Listed below are the effective electron mass, band gap and volume per atom of 7 crystals that contain nitrogen, as calculated with RPBE in VASP.

| crystal | structure | electron mass (mₑ) | band gap (eV) | volume per atom (Å³) |
|---|---|---|---|---|
| ScAl2InN4 | R3m | 0.6 | 1.587 | 10.6 |
| B2PN | P3m1 | 0.4 | 0.593 | 9.0 |
| YScAl2N4 | R3m | 0.3 | 0.436 | 11.0 |
| Sc5InN6 | P2/m | 0.3 | 0.605 | 12.1 |
| Sc3In2N5 | I4/mmm | 0.3 | 0.471 | 12.4 |
| Al5InN6 | P31m | 0.3 | 2.857 | 11.6 |
| Si2PbN4 | I-42d | 0.2 | 0.626 | 12.3 |

The largest band gap in the table belongs to Al5InN6, with 2.857 eV, and the smallest to YScAl2N4, with 0.436 eV. The effective electron mass does not follow the band gap in any clear way in this set. The mean band gap is 1.627 eV for the 3 crystals that contain aluminium and 0.574 eV for all others.